# Overview of films that contain aluminium with calculated electron affinity, minimum direct gap and ionisation energy

We calculate the electron affinity, minimum direct gap and ionisation energy of 12 films that contain aluminium with r2SCAN, using VASP 6.6.1, and collect the values in the table below. All calculations use structures relaxed beforehand with LDA.

```
crystal          crystal structure    film  electron affinity (eV)  minimum direct gap (eV)  ionisation energy (eV)
YScAlN3(11-20)                P3m1   9.5 Å                     1.9                    1.613                     3.2
NaAlSi(100)                 P4/nmm   8.1 Å                     3.2                    0.369                     3.4
ScAlN2(110)                 P4/mmm  12.8 Å                     2.1                    1.593                     3.7
Sc2AlIn3N6(010)               C2/m   9.5 Å                     3.2                    0.880                     4.1
AlSb(110)              zinc blende  19.5 Å                     4.2                    1.482                     5.1
Al5InSb6(10-10)               P31m   6.5 Å                     4.5                    1.151                     5.3
AlGa4As5(010)                   Cm   6.0 Å                     4.9                    0.923                     5.3
GaAlAs2(010)                    Cm   7.9 Å                     3.7                    1.981                     5.6
GaAl3As4(010)                   Cm   9.9 Å                     3.8                    2.054                     5.6
Al2AsP(11-20)                 P3m1   7.8 Å                     3.8                    2.104                     6.0
Al3As2P(100)                 I-4m2   3.9 Å                     3.7                    2.537                     6.0
AlGaO3(11-20)                  R3c   9.7 Å                     4.4                    2.987                     7.4
```

Ranking the crystals by ionisation energy and by minimum direct gap gives broadly similar orders, with a higher ionisation energy usually meaning a larger minimum direct gap. Counter to this tendency, the minimum direct gap of AlGa4As5(010) (0.923 eV) is smaller than that of YScAlN3(11-20) (1.613 eV), even though the ionisation energy of AlGa4As5(010) is higher (5.3 eV vs 3.2 eV). The largest minimum direct gap belongs to AlGaO3(11-20) (2.987 eV), the smallest to NaAlSi(100) (0.369 eV).